## Calculated band gaps of crystals of space group C2/m

The following table reports calculated band gaps for 8 crystals of space group C2/m, obtained with LAK in VASP 6.6.1. The geometries underlying these results were relaxed with r2SCAN in a preceding step. The column for the mean atomic mass contains values derived from the chemical formulae, not from the calculations.

```
crystal   mean atomic mass (u)  band gap (eV)
YScN2                       40          0.676
NaBiO3                      56          1.598
ZrHfN2                      74          0.000
TaNbC2                      74          0.000
Ga2Se3                      75          0.176
ZrHf2C3                     81          0.000
Hf5NbN6                     89          0.000
PbSbS2Br                    95          1.716
```

Within this set, the mean atomic mass and the band gap show no clear relation to each other. Separating the 3 crystals that contain hafnium from the rest gives mean values of the band gap of 0.000 eV and 0.833 eV, respectively.